The following table holds calculated values of the shear modulus, bulk modulus, band gap and elastic constant C11 for 6 crystals of two elements. The calculations were done with PBE+SOC in the unnamed plane-wave code.

| crystal | shear modulus (GPa) | bulk modulus (GPa) | band gap (eV) | C11 (GPa) |
|---|---|---|---|---|
| NbN | 119.9 | 308 | 0.00 | 639.3 |
| NbC | 202.5 | 302 | 0.00 | 659.6 |
| ScN | 156.1 | 200 | 0.00 | 388.1 |
| TlCl | 6.9 | 18 | 2.30 | 36.7 |
| TlBr | 6.4 | 16 | 2.01 | 34.5 |
| TlI | 5.9 | 14 | 1.79 | 32.2 |

When one element is exchanged for heavier members of the same group, as in TlCl 2.30 eV, TlBr 2.01 eV, TlI 1.79 eV, the band gap falls at each step. The band gap and the bulk modulus broadly run in opposite directions: the crystals with a larger band gap mostly have a lower bulk modulus.

This does not hold for TlCl and TlI. The band gap of TlCl is larger (2.30 eV against 1.79 eV), but its bulk modulus is higher, at 18 GPa against 14 GPa. Averaged over the 3 crystals that contain thallium, the band gap comes to 2.03 eV. The other crystals give a mean of 0.00 eV.